For 8 crystals that contain selenium, the table gives the density of states near the Fermi level and density as calculated with PBEsol in Quantum ESPRESSO. The mean atomic mass is not a calculated result. It follows from the formula.

```
crystal   structure  DOS within 0.2 eV of the Fermi level (states/eV per atom)  density (g/cm³)  mean atomic mass (u)
Na6GeSe       P-6m2                                                      0.277            2.272                  36.2
CoNiSe2       P-3m1                                                      0.840            7.978                  68.9
LiAuSe       P4/mmm                                                      0.307            7.027                  94.3
TaNbSe5        I4mm                                                      0.523            4.085                  95.5
TeSe         P4/mmm                                                      0.599            6.485                 103.3
Hg2SeS       P4/mmm                                                      0.456            9.844                 128.1
Hg4Se3S       Pm-3m                                                      0.510           10.020                 133.9
HgPtTeSe     P4/mmm                                                      0.498           11.455                 150.6
```

Sorting by density does not bring the density of states near the Fermi level values into any clear order. The table places CoNiSe2 at one end of the density of states near the Fermi level range, with 0.840 states/eV per atom, and Na6GeSe at the other, with 0.277 states/eV per atom.